Calculations with PBE in GPAW supply the ionisation energy and band gap of 10 films with (10-10) faces, which the following table sets side by side.

| crystal | crystal structure | film | ionisation energy (eV) | band gap (eV) |
|---|---|---|---|---|
| Mg5ZnO6(10-10) | P31m | 9.9 Å | 5.57 | 2.77 |
| NaSrP(10-10) | P-62m | 13.3 Å | 2.69 | 0.57 |
| InP(10-10) | wurtzite | 14.6 Å | 5.16 | 0.85 |
| MgO(10-10) | wurtzite | 11.5 Å | 5.41 | 2.82 |
| Zn3SeS2(10-10) | – | 10 Å, Se at the surface | 5.52 | 1.76 |
| Cd2TeSe(10-10) | – | 8 Å, Te at the surface | 5.10 | 0.99 |
| GaSb(10-10) | wurtzite | 15.2 Å | 4.47 | 0.43 |
| TiSiC2(10-10) | P6_3mc | 11.2 Å | 4.82 | 0.54 |
| AlP(10-10) | wurtzite | 10.0 Å | 5.70 | 1.85 |
| CuI(10-10) | wurtzite | 14.9 Å | 4.69 | 1.35 |

No crystal here has an ionisation energy above that of AlP(10-10), 5.70 eV, and none falls below that of NaSrP(10-10), 2.69 eV. Crystals with a higher ionisation energy mostly have a larger band gap as well.

The trend does not hold for InP(10-10) and CuI(10-10). The ionisation energy of InP(10-10) (5.16 eV) exceeds that of CuI(10-10) (4.69 eV), while the band gap of InP(10-10) (0.85 eV) is smaller than the 1.35 eV of CuI(10-10). AlP(10-10) and MgO(10-10) break the pattern too. AlP(10-10) has the higher ionisation energy, 5.70 eV against 5.41 eV, yet its band gap of 1.85 eV is smaller than the 2.82 eV of MgO(10-10). With an ionisation energy of 5.57 eV against 5.52 eV, Mg5ZnO6(10-10) and Zn3SeS2(10-10) look alike, yet their band gaps differ clearly: 2.77 eV for Mg5ZnO6(10-10), 1.76 eV for Zn3SeS2(10-10).